The values below were calculated, not measured. They cover elastic constant C12, shear modulus and Poisson's ratio for 20 crystals that contain selenium and were obtained with r2SCAN+rVV10 in the unnamed plane-wave code.

| crystal | C12 (GPa) | shear modulus (GPa) | Poisson's ratio |
|---|---|---|---|
| ZnCoSe2 (P-4m2) | 12 | 16.44 | 0.2387 |
| InAgSe2 (I-42d) | 50 | 12.19 | 0.3956 |
| ZnHgSeS (P3m1) | 51 | 19.53 | 0.3616 |
| MoSe2 (P6_3/mmc) | 46 | 34.77 | 0.2171 |
| ZrSe2 (CdI2 type) | 25 | 24.00 | 0.2169 |
| WSe2 (P6_3/mmc) | 42 | 37.93 | 0.2050 |
| Ge2SeS (R-3m) | 27 | 52.10 | 0.1945 |
| TiSnSeS3 (P3m1) | 34 | 24.07 | 0.2340 |
| Sn3TeSeS (P3m1) | 25 | 17.76 | 0.3007 |
| Bi5AsTe3Se3 (P3m1) | 24 | 21.93 | 0.2494 |
| As2Te2Se (R-3m) | 22 | 23.44 | 0.2317 |
| HgSe (zinc blende) | 49 | 12.54 | 0.3912 |
| SnSeS (P3m1) | 33 | 20.43 | 0.2480 |
| MoTeSe (P6_3mc) | 37 | 32.80 | 0.2088 |
| PbAs2Te2Se2 (R-3m) | 22 | 23.90 | 0.2361 |
| Zn2TeSe (P3m1) | 43 | 26.34 | 0.3037 |
| Ga2TeSe (P6_3mc) | 23 | 17.97 | 0.2415 |
| Al4TeSe2S (P3m1) | 26 | 18.26 | 0.2480 |
| Zr2SeS3 (P3m1) | 28 | 25.02 | 0.2220 |
| Mo3Te5Se (R3) | 30 | 23.47 | 0.2460 |

Where the Poisson's ratio was higher, the shear modulus was mostly lower. Zn2TeSe and ZnCoSe2 did not fit the tendency. Zn2TeSe had the higher Poisson's ratio, 0.3037 against 0.2387, and still the higher shear modulus, 26.34 GPa against 16.44 GPa. In shear modulus, the table spanned 12.19 GPa (InAgSe2) to 52.10 GPa (Ge2SeS). The calculations did not settle whether all of these crystals can be made, and some have never been made.